## Values of work function, density of states near the Fermi level, mean nearest-neighbour distance and surface energy in films with (110) faces

Calculations with r2SCAN, run in VASP, provide the work function, density of states near the Fermi level, mean nearest-neighbour distance and surface energy of the 12 films with (110) faces below.

```
crystal         crystal structure    film  work function (eV)  DOS within 0.2 eV of the Fermi level (states/eV per atom)  mean nearest-neighbour distance (Å)  surface energy (J/m²)
NiSi(110)                    Pmmn   8.8 Å                 4.8                                                      0.236                               2.2990                  1.000
CoNi3Si4(110)              Pmc2_1   8.5 Å                 4.7                                                      0.399                               2.2297                  2.227
Hf2Ni3Si4(110)               Cmce   9.6 Å                 4.5                                                      0.401                               2.3691                  2.046
WMoSi4(110)                P4/mmm   9.0 Å                 4.2                                                      0.411                               2.5305                  2.356
TiRu(110)               CsCl type  12.9 Å                 4.5                                                      0.572                               2.6062                  2.817
AlRe2B2(110)                 Cmmm   5.9 Å                 4.8                                                      0.650                               2.0732                  3.040
FeSi2(110)               fluorite   9.4 Å                 4.8                                                      0.653                               2.2894                  1.665
NbRh(110)                  P4/mmm  10.0 Å                 4.3                                                      0.935                               2.7320                  2.603
V2RuMo(110)               Heusler   4.2 Å                 4.5                                                      0.991                               2.4367                  2.878
ScAg(110)               CsCl type   7.2 Å                 3.6                                                      1.024                               2.8848                  1.258
NiW(110)                   P4/mmm   3.7 Å                 4.4                                                      1.238                               2.4454                  2.806
Zr2Cu(110)                 I4/mmm   9.0 Å                 3.8                                                      1.246                               2.7459                  1.863
```

As a rule, the mean nearest-neighbour distance is smaller where the work function is larger, with some exceptions. NiSi(110) runs against this trend. Its work function is larger than that of CoNi3Si4(110) (4.8 eV against 4.7 eV), yet its mean nearest-neighbour distance is larger (2.2990 Å against 2.2297 Å). TiRu(110) and NiW(110) also break the tendency. The work function of TiRu(110) is larger (4.5 eV against 4.4 eV), but its mean nearest-neighbour distance is larger, at 2.6062 Å against 2.4454 Å.